Minimum direct gaps of crystals that contain sulfur

The table lists minimum direct gaps for 12 crystals that contain sulfur, calculated with PW91 in GPAW. The crystal structures had been relaxed with LDA before these calculations. The mean atomic mass is not a calculated result. It follows from the formula.

| crystal | mean atomic mass (u) | minimum direct gap (eV) |
|---|---|---|
| NaAu3S2 (Fd-3m) | 113 | 0.3 |
| In2Au2Se3S (C2) | 112 | 0.8 |
| CdPbS2 (P3m1) | 96 | 1.8 |
| ZnCdHgS3 (Imm2) | 79 | 0.8 |
| NaAg3S2 (Fd-3m) | 68 | 1.2 |
| Li2In2Se3S (C2) | 64 | 1.9 |
| Mg3Cd4HgS8 (Pm) | 61 | 1.4 |
| FeAsS (P2_1/c) | 54 | 1.0 |
| NaTaSO2 (P4/mmm) | 54 | 1.3 |
| Mg2SeS (R3m) | 40 | 2.9 |
| K3NaS2 (Fd-3m) | 34 | 1.9 |
| NaLi3S2 (Fd-3m) | 18 | 3.4 |

As a rule, the entries with larger minimum direct gaps show lower mean atomic masses. The trend breaks for CdPbS2 and FeAsS. Although the minimum direct gap of CdPbS2 is larger, at 1.8 eV against 1.0 eV, its mean atomic mass of 96 u is higher than the 54 u of FeAsS. NaLi3S2 has the largest minimum direct gap in the table, 3.4 eV, and NaAu3S2 the smallest, 0.3 eV.